Listed below are 8 crystals of three elements with their Fermi velocity and density. These are calculated values, obtained with vdW-DF-cx in SIESTA.

| crystal | structure | mean Fermi velocity (×10⁵ m/s) | density (g/cm³) |
|---|---|---|---|
| Cu2AgAu | P3m1 | 11.135 | 12.2 |
| LiCdH2 | P4/mmm | 8.841 | 4.3 |
| GaInTe2 | R-3m | 8.520 | 6.5 |
| Li2AlRh | F-43m | 7.752 | 4.4 |
| NbGe2Sn | P-4m2 | 3.436 | 5.3 |
| TiNbB | P3m1 | 2.735 | 5.9 |
| TiNbC | P3m1 | 2.683 | 6.4 |
| CoRuSi | half-Heusler | 2.257 | 7.6 |

At 11.135 ×10⁵ m/s, the Fermi velocity of Cu2AgAu is the highest in the table. That of CoRuSi, at 2.257 ×10⁵ m/s, is the lowest. The Fermi velocity does not follow the density in any clear way here.

Averaged over the 3 crystals that contain niobium, the Fermi velocity is 2.951 ×10⁵ m/s. For the remaining crystals it is 7.701 ×10⁵ m/s. For GaInTe2 and TiNbC, the density hardly differs (6.5 g/cm³ against 6.4 g/cm³), while the Fermi velocity differs clearly (8.520 ×10⁵ m/s against 2.683 ×10⁵ m/s).